**Calculated change in volume per atom and distance to the site's neighbours of zirconium-doped crystals**

Calculated values (PBEsol, the unnamed code) of the change in volume per atom and distance to the site's neighbours for 10 zirconium-doped crystals follow.

| crystal | crystal structure | defect | change in volume (%) | mean distance to neighbours (Å) |
|---|---|---|---|---|
| GaSb | zinc blende | Zr-doped, cell of 32 atoms | 1.681 | 2.792 |
| Ti5Ge3O | P6_3/mcm | Zr-doped, cell of 36 atoms | 1.435 | 2.674 |
| Li2TaNbO6 | R3 | Zr-doped, cell of 40 atoms | 1.214 | 2.081 |
| Ti3Mn8Al | P3m1 | Zr-doped, cell of 36 atoms | 1.163 | 2.815 |
| TaNb2Co3 | P4/mmm | Zr-doped, cell of 24 atoms | 0.818 | 2.701 |
| TaAs | I4_1md | Zr-doped, cell of 36 atoms | 0.683 | 2.643 |
| Hf5N4 | R-3m | Zr-doped, cell of 36 atoms | 0.181 | 2.278 |
| ThSnI6 | P-31c | Zr-doped, cell of 32 atoms | -2.313 | 2.848 |
| CaB3C3 | R3m | Zr-doped, cell of 28 atoms | -3.540 | 2.578 |
| KBi2 | I4_1/amd | Zr-doped, +3.6% biaxial strain in the (001) plane, cell of 24 atoms | -3.853 | 3.935 |

No clear link between distance to the site's neighbours and change in volume per atom appears here. The largest distance to the site's neighbours in the table belongs to Zr-doped KBi2 (3.935 Å), the smallest to Zr-doped Li2TaNbO6 (2.081 Å).